### Crystals of space group P3m1: elastic constant C13 and maximum zone-centre phonon frequency without LO shift

Table entries give the elastic constant C13 and maximum zone-centre phonon frequency without LO shift for 12 crystals of space group P3m1. These values come from PBEsol calculations carried out in GPAW 26.7.0. The mean atomic mass is determined by the formula and does not depend on the calculations.

| crystal | mean atomic mass (u) | C13 (GPa) | max. phonon at Γ, no LO shift (cm⁻¹) |
|---|---|---|---|
| Pb2SeS | 131.36 | 10 | 158.3 |
| TaWC | 125.60 | 197 | 682.9 |
| BaSrZnAs2 | 88.03 | 26 | 192.8 |
| Al2GaSb3 | 81.49 | 29 | 320.6 |
| CaZnTeSe | 78.01 | 33 | 235.6 |
| Zn2PI | 72.16 | 8 | 353.2 |
| MgZn2Se3 | 65.33 | 37 | 309.6 |
| Ge7C | 65.05 | 34 | 613.6 |
| HfSiC2 | 57.65 | 133 | 782.6 |
| Si3Ge | 39.22 | 35 | 489.8 |
| Al6AsP5 | 32.64 | 46 | 472.2 |
| Si3GeC2 | 30.15 | 93 | 878.3 |

The elastic constant C13 ranges from 8 GPa for Zn2PI to 197 GPa for TaWC. The maximum zone-centre phonon frequency without LO shift and the elastic constant C13 tend to increase together.

Zn2PI and CaZnTeSe run against this tendency. Zn2PI has the higher maximum zone-centre phonon frequency without LO shift (353.2 cm⁻¹ against 235.6 cm⁻¹), yet its elastic constant C13 is lower (8 GPa against 33 GPa). A mean elastic constant C13 of 114 GPa is found for the 4 crystals that contain carbon. The rest of the table gives a mean of 28 GPa.